# Change in volume per atom and density of states near the Fermi level in zirconium-doped crystals

What follows is a table of change in volume per atom and density of states near the Fermi level for 15 zirconium-doped crystals, all of it calculated with r2SCAN+SOC in the unnamed code.

| crystal | crystal structure | defect | change in volume (%) | DOS within 0.4 eV of the Fermi level (states/eV per atom) |
|---|---|---|---|---|
| TiAlCu2 | Heusler | Zr-doped, cell of 32 atoms | 1.501 | 0.4 |
| Ti3In | P6_3/mmc | Zr-doped, cell of 24 atoms | 1.453 | 1.1 |
| TiS | NiAs type | Zr-doped, cell of 36 atoms | 1.260 | 0.6 |
| Ti3Pd5 | P4/mmm | Zr-doped, cell of 32 atoms | 1.231 | 0.7 |
| TaAl3 | I4/mmm | Zr-doped, cell of 36 atoms | 1.150 | 0.2 |
| WN | WC type | Zr-doped, cell of 36 atoms | 0.950 | 0.5 |
| Au | fcc | Zr-doped, cell of 27 atoms | 0.910 | 0.4 |
| MoN | P6_3/mmc | Zr-doped, cell of 72 atoms | 0.553 | 0.4 |
| HfB2 | P6/mmm | Zr-doped, cell of 24 atoms | 0.535 | 0.1 |
| TaC | rock salt | Zr-doped, cell of 54 atoms | 0.498 | 0.3 |
| Hf4Co7Ge6 | Im-3m | Zr-doped, cell of 34 atoms | 0.233 | 0.5 |
| Sc2C | CdI2 type | Zr-doped, cell of 27 atoms | -0.272 | 0.8 |
| ScAl2 | cubic Laves | Zr-doped, cell of 24 atoms | -0.386 | 0.5 |
| Y5Si3 | P6_3/mcm | Zr-doped, cell of 32 atoms | -1.352 | 0.6 |
| YAl2 | cubic Laves | Zr-doped, cell of 24 atoms | -1.757 | 0.4 |

Zr-doped Ti3In has the highest density of states near the Fermi level here (1.1 states/eV per atom), while Zr-doped HfB2 sits at the other end with 0.1 states/eV per atom. There is no obvious pattern connecting the density of states near the Fermi level with the change in volume per atom in this set. On average, the density of states near the Fermi level is 0.7 states/eV per atom for the 4 crystals that contain titanium and 0.4 states/eV per atom for the rest.